# Calculated mean nearest-neighbour distance and density across crystals that contain tellurium

The table below collects the calculated mean nearest-neighbour distance and density of 8 crystals that contain tellurium, obtained with r2SCAN+D3(BJ) in VASP.

| crystal | structure | mean nearest-neighbour distance (Å) | density (g/cm³) |
|---|---|---|---|
| Mo2Te3Se | P2_1/m | 2.668 | 7.3 |
| Te2C | rutile | 1.905 | 4.1 |
| TiSnTe2Se2 | Pm | 2.662 | 5.8 |
| InTe | R3m | 2.814 | 5.6 |
| Zr4TeSe4S3 | Cm | 2.632 | 5.0 |
| Na2Ga2TeSe3 | P3m1 | 2.656 | 4.1 |
| Ga4Te3Se | P-3m1 | 2.521 | 5.3 |
| PtSnTe4 | P3m1 | 2.824 | 8.0 |

Between Te2C and PtSnTe4 lies the full spread in mean nearest-neighbour distance, from 1.905 Å to 2.824 Å. In general, a higher density goes together with a larger mean nearest-neighbour distance, though not in every case. One exception is Ga4Te3Se: its density is higher than that of Na2Ga2TeSe3 (5.3 g/cm³ against 4.1 g/cm³), yet its mean nearest-neighbour distance, 2.521 Å, is smaller than that of Na2Ga2TeSe3, 2.656 Å. Calculations of this kind do not show whether all of these crystals can be made, and some of them exist only on paper.